Using VASP with PBE, I obtained net spin moment per atom and volume per atom for 16 crystals of space group I4/mcm that contain carbon. These are listed in the table.

<table>
<tr><th>crystal</th><th>net moment per atom (μB)</th><th>volume per atom (Å³)</th></tr>
<tr><td>LaGa4Fe9C</td><td>1.05</td><td>13.5</td></tr>
<tr><td>MnOs4PC2</td><td>0.27</td><td>12.4</td></tr>
<tr><td>V5Si2C</td><td>0.00</td><td>11.9</td></tr>
<tr><td>MnCr2GeC</td><td>0.67</td><td>11.4</td></tr>
<tr><td>Mn3GeC</td><td>1.04</td><td>11.2</td></tr>
<tr><td>V5GaC2</td><td>0.00</td><td>11.1</td></tr>
<tr><td>Fe4AuPC2</td><td>1.06</td><td>10.8</td></tr>
<tr><td>Mn2CrSiC</td><td>0.30</td><td>10.7</td></tr>
<tr><td>V4FeSiC2</td><td>0.28</td><td>10.6</td></tr>
<tr><td>Cr4PdPC2</td><td>0.00</td><td>10.3</td></tr>
<tr><td>MnFe4AsC2</td><td>0.95</td><td>9.9</td></tr>
<tr><td>Fe4CoGeC2</td><td>0.60</td><td>9.7</td></tr>
<tr><td>VFe4PC2</td><td>0.49</td><td>9.4</td></tr>
<tr><td>Mn5SiC2</td><td>0.34</td><td>9.4</td></tr>
<tr><td>MnCo4PC2</td><td>0.68</td><td>9.3</td></tr>
<tr><td>Co5SiC2</td><td>0.05</td><td>9.2</td></tr>
</table>

The net spin moment per atom and the volume per atom do not appear to be related in any clear way here. I separated the 5 crystals that contain silicon from the rest. Their mean net spin moment per atom is 0.19 μB, that of the rest 0.62 μB.